### Maximum atomic spin moments computed for crystals of three elements

The table lists the maximum atomic spin moments of 10 crystals of three elements, as calculated with PBE in Quantum ESPRESSO. The mean atomic mass is not a calculated result but follows from the formula.

\begin{tabular}{lrrr}
\hline
crystal & structure & mean atomic mass (u) & max. spin moment of an atom (μB) \\
\hline
Co3Ni2Ru5 & Cmmm & 80 & 1.163 \\
Mn2NiAg & P4/mmm & 69 & 3.632 \\
GaFe2Co & Heusler & 60 & 2.274 \\
MnCd3O4 & P4/mmm & 57 & 4.264 \\
Cr6CoCu & P-6m2 & 54 & 0.761 \\
Mn3CoN & R3m & 48 & 1.386 \\
Co3AlB & Pm-3m & 43 & 0.397 \\
FeRuO3 & R3m & 41 & 3.158 \\
Ni4S5F3 & Imm2 & 38 & 1.194 \\
CoCO3 & R-3c & 24 & 2.500 \\
\hline
\end{tabular}

No clear relation between the maximum atomic spin moment and the mean atomic mass is seen in this table. The maximum atomic spin moment ranges from 0.397 μB for Co3AlB to 4.264 μB for MnCd3O4. The mean maximum atomic spin moment is 3.307 μB for the 3 crystals that contain oxygen and 1.544 μB for all others in the table.